### Crystals with the Heusler structure: Debye temperature, mean nearest-neighbour distance and bulk modulus

We calculated the Debye temperature, mean nearest-neighbour distance and bulk modulus of 12 crystals with the Heusler structure. The method was PBEsol, and the runs were done in VASP.

| crystal | elastic Debye temperature (K) | mean nearest-neighbour distance (Å) | bulk modulus (GPa) |
|---|---|---|---|
| Lu2MgAl | 269.6 | 3.08 | 62.2 |
| Ca2AuP | 291.1 | 3.05 | 60.8 |
| LuInPd2 | 238.6 | 2.87 | 127.5 |
| Hf2CoPd | 214.6 | 2.77 | 167.1 |
| ZrInCu2 | 335.7 | 2.75 | 132.7 |
| ScInCu2 | 346.3 | 2.74 | 110.9 |
| RuWMo2 | 368.9 | 2.69 | 297.8 |
| ZnNi2Pb | 183.6 | 2.64 | 130.3 |
| Ga2IrRu | 394.3 | 2.60 | 240.2 |
| RuWSi2 | 363.6 | 2.58 | 254.4 |
| TaAlNi2 | 345.4 | 2.56 | 209.8 |
| CrBe2Co | 591.9 | 2.29 | 168.6 |

In the table, RuWMo2 has the highest bulk modulus. That value is 297.8 GPa. At the other end sits Ca2AuP, with 60.8 GPa. Put the bulk modulus next to the mean nearest-neighbour distance. Where the bulk modulus is higher, the mean nearest-neighbour distance is mostly smaller. Compare RuWMo2 with CrBe2Co. The bulk modulus is 297.8 GPa for RuWMo2 and 168.6 GPa for CrBe2Co. The mean nearest-neighbour distance is 2.69 Å for RuWMo2 and 2.29 Å for CrBe2Co. So here the trend breaks, since the mean nearest-neighbour distance of RuWMo2 is larger. Take the 3 crystals that contain ruthenium as one group. Their bulk modulus averages 264.1 GPa. Everything else averages 130.0 GPa.